# Calculated work function and maximum atomic spin moment of films that contain nickel

This table holds 7 films that contain nickel. Each row gives the work function and maximum atomic spin moment, calculated with PBE in the unnamed code.

```
crystal          crystal structure                     film  work function (eV)  max. spin moment of an atom (μB)
Ni2Cu3(10-11)                 R-3m                    4.4 Å                4.75                              0.56
Ni4Pd(10-11)                  R-3m                    8.9 Å                4.78                              0.85
NiPdRh(0001)                     –  14 Å, Ni at the surface                4.62                              0.95
FeNi(101)                        –  10 Å, Fe at the surface                4.88                              2.82
Fe2CoNi(100)                  Imm2                    6.2 Å                4.24                              2.91
Fe2Ni9Pt(0001)               P-3m1                    6.2 Å                5.07                              3.08
FeNi4Pt2(11-20)               R-3m                    5.3 Å                4.69                              3.13
```

In this table the work function and the maximum atomic spin moment show no clear relation. Ni2Cu3(10-11) shows the smallest maximum atomic spin moment, 0.56 μB. FeNi4Pt2(11-20) shows the largest, 3.13 μB. Group the crystals. Those that contain iron (4 of them) average 2.98 μB in maximum atomic spin moment. The remaining ones average 0.79 μB.